Films with (100) faces and their calculated electron affinity, minimum direct gap and ionisation energy

The table below gives electron affinity, minimum direct gap and ionisation energy for 13 films with (100) faces. All values were obtained from HSE06@PBE calculations carried out in GPAW. Prior to these calculations, the structures were relaxed with PBE.

```
crystal          crystal structure                    film  electron affinity (eV)  minimum direct gap (eV)  ionisation energy (eV)
Zn3SO2(100)                   Imm2                   3.5 Å                     3.5                      4.1                   7.534
Li3AgBrCl3(100)               I4mm                   7.8 Å                     2.8                      4.9                   7.089
YTaO4(100)                   I-4m2                   6.0 Å                     3.3                      3.7                   6.803
Ga2SeS2(100)                  Imm2                   5.6 Å                     4.0                      2.7                   6.647
Mg2ZnO3(100)                  C2/m                  12.8 Å                     2.4                      4.2                   6.567
ZnSiN2(100)                 Pna2_1                  13.2 Å                     3.1                      3.4                   6.531
Ge4Se5S3(100)                   C2                  10.2 Å                     4.1                      2.1                   6.240
ZnCd2Se3(100)                I-4m2                   6.4 Å                     3.9                      2.3                   6.206
GaAlP2(100)                  P-4m2                   5.8 Å                     4.8                      1.4                   6.022
MgBe2Pb2S5(100)               C2/m                  19.3 Å                     4.8                      1.8                   5.775
Ga2AsP(100)                      –  8 Å, As at the surface                     3.5                      2.4                   5.735
GaInTeSe(100)                   C2                   4.2 Å                     3.8                      2.1                   5.685
Si(100)                       C2/m        10.4 Å, H-capped                     3.5                      1.8                   5.212
```

The minimum direct gap ranges from 1.4 eV for GaAlP2(100) to 4.9 eV for Li3AgBrCl3(100). As a rule, though not without exceptions, the crystals with the larger minimum direct gaps also show the higher ionisation energies.

GaInTeSe(100) runs against this trend. Its minimum direct gap is larger than that of GaAlP2(100) (2.1 eV against 1.4 eV), yet its ionisation energy is lower (5.685 eV against 6.022 eV). Taking only the 3 crystals that contain oxygen, the mean minimum direct gap comes to 4.0 eV. Over all other entries it is 2.5 eV.